### Crystals of four elements: density and volume per atom

The table contains 14 crystals of four elements together with their density and volume per atom, which were calculated with PET-OMat-S in UPET. The mean atomic mass followed from the formula and was therefore not one of the calculated results.

```
crystal,structure,density (g/cm³),mean atomic mass (u),volume per atom (Å³)
Mg8Te3SeS4,P3m1,2.97,49.0,27.44
BeAg2SnS4,I-4,4.53,59.0,21.61
Y2Sc3Al3N8,Pmm2,4.62,31.6,11.35
Cs2Au2Br5Cl,Fmm2,4.94,109.5,36.83
SrTiNi2P2,R3m,5.02,52.5,17.36
Al2Ga3Sb2N3,R3m,5.26,54.9,17.33
In3SbAsP,Cmc2_1,6.16,95.4,25.69
BaHfFe2O6,R3,6.76,52.4,12.86
NbMoSi2Ge2,F222,7.15,65.0,15.10
ZnPb2Te2Se,I4mm,7.49,135.7,30.07
CuIrSbAs,P3m1,10.12,113.1,18.56
LaPt2SiGe,Pmm2,10.94,126.0,19.12
Au2Pd10SeS,I4/mmm,11.45,112.1,16.25
HfTa2W2C5,Imm2,14.43,96.8,11.14
```

HfTa2W2C5 came out with the highest density, 14.43 g/cm³, and Mg8Te3SeS4 with the lowest density, 2.97 g/cm³. I found that a higher mean atomic mass usually went together with a higher density. This did not hold for Cs2Au2Br5Cl and BaHfFe2O6. The mean atomic mass of Cs2Au2Br5Cl was higher, 109.5 u against 52.4 u, yet its density was lower, 4.94 g/cm³ against 6.76 g/cm³. The volume per atom explained why Cs2Au2Br5Cl was less dense than BaHfFe2O6 despite its heavier atoms: it was 36.83 Å³ for Cs2Au2Br5Cl against 12.86 Å³ for BaHfFe2O6.